Computed change in volume per atom and distance to the site's neighbours of point defects in crystals that contain tantalum

Here are the calculated change in volume per atom and distance to the site's neighbours for 10 point defects in crystals that contain tantalum, obtained with MACE-MPA-0 in MACE 0.3.16.

| crystal | crystal structure | defect | change in volume (%) | mean distance to neighbours (Å) |
|---|---|---|---|---|
| TaNbAl6 | C2/m | 8.33% Ge | -0.381 | 2.792 |
| Ta3NbC4 | P-6m2 | Cl-doped, cell of 32 atoms | 2.732 | 2.458 |
| HfTa2C3 | Immm | O-doped, cell of 30 atoms | 0.186 | 2.332 |
| TaNb3N4 | Fmm2 | 8.33% B | 1.204 | 2.250 |
| TaNbC2 | P4/mmm | 12.5% Ti | -0.635 | 2.225 |
| TaVC2 | R-3m | 25% W | 1.728 | 2.160 |
| TaW2Mo2N5 | P-6m2 | V-doped, cell of 40 atoms | -0.416 | 2.142 |
| Ba3Ta2CdO9 | P-3m1 | Nb-doped, cell of 30 atoms | 0.242 | 2.040 |
| LuYTa2O8 | C2 | W-doped, cell of 24 atoms | 0.088 | 1.939 |
| LaYTa2O8 | C2 | Nb-doped, cell of 48 atoms | 0.188 | 1.924 |

The change in volume per atom is largest for Cl-doped Ta3NbC4 (2.732 %) and smallest for TaNbC2 with 12.5% Ti (-0.635 %). Across these crystals, the distance to the site's neighbours says little about the change in volume per atom. TaNb3N4 with 8.33% B and TaNbC2 with 12.5% Ti have nearly the same distance to the site's neighbours (2.250 Å and 2.225 Å) but clearly different changes in volume per atom (1.204 % and -0.635 %).